# Computed longitudinal speed of sound, elastic constant C12 and Young's modulus for a set of crystals of four elements

For 18 crystals of four elements, the longitudinal speed of sound, elastic constant C12 and Young's modulus were calculated with PET-OMat-S, using UPET. The results are gathered in the table below.

| crystal | longitudinal speed of sound (km/s) | C12 (GPa) | Young's modulus (GPa) |
|---|---|---|---|
| V4WCN4 (P3m1) | 8.7 | 169.2 | 540 |
| TaMo2CN2 (P3m1) | 7.4 | 199.6 | 476 |
| HfMoCN (R3m) | 6.5 | 184.7 | 380 |
| TiAlWC (P6_3mc) | 6.2 | 105.4 | 278 |
| TiCo6Si2Ge4 (P-6m2) | 6.5 | 94.1 | 268 |
| VMn4Cr2W (R-3m) | 6.0 | 154.5 | 264 |
| ScAl3Ga2N6 (P3m1) | 8.4 | 111.8 | 235 |
| YAlInN3 (P3m1) | 6.7 | 136.9 | 210 |
| Zr4Co4Sb3As (P-43m) | 5.5 | 66.5 | 202 |
| Y2ScGaN4 (R-3m) | 6.6 | 125.1 | 167 |
| Sc2FeRuO6 (R3) | 7.1 | 148.6 | 154 |
| Mn6Ni2CN (P4/mmm) | 4.7 | 59.7 | 115 |
| VSnPbC (P3m1) | 3.7 | 42.1 | 74 |
| NaLaAsI (P4/mmm) | 3.7 | 42.3 | 54 |
| AlHgSbSe (R3m) | 3.4 | 26.4 | 53 |
| VGaCu2Se4 (I-4) | 4.1 | 53.3 | 52 |
| ZnCd3Se3S (R3m) | 3.8 | 37.0 | 49 |
| Cs3SbAsCl9 (P3m1) | 2.3 | 5.9 | 14 |

There is a tendency in the table for the elastic constant C12 to be higher where the Young's modulus is higher. We should not read too much into this tendency. For TiCo6Si2Ge4 the Young's modulus is 268 GPa and for Sc2FeRuO6 it is 154 GPa, so TiCo6Si2Ge4 has the higher Young's modulus. Its elastic constant C12, however, is lower, at 94.1 GPa against 148.6 GPa. Of all the crystals listed, V4WCN4 has the highest Young's modulus, at 540 GPa. The lowest Young's modulus belongs to Cs3SbAsCl9, at 14 GPa.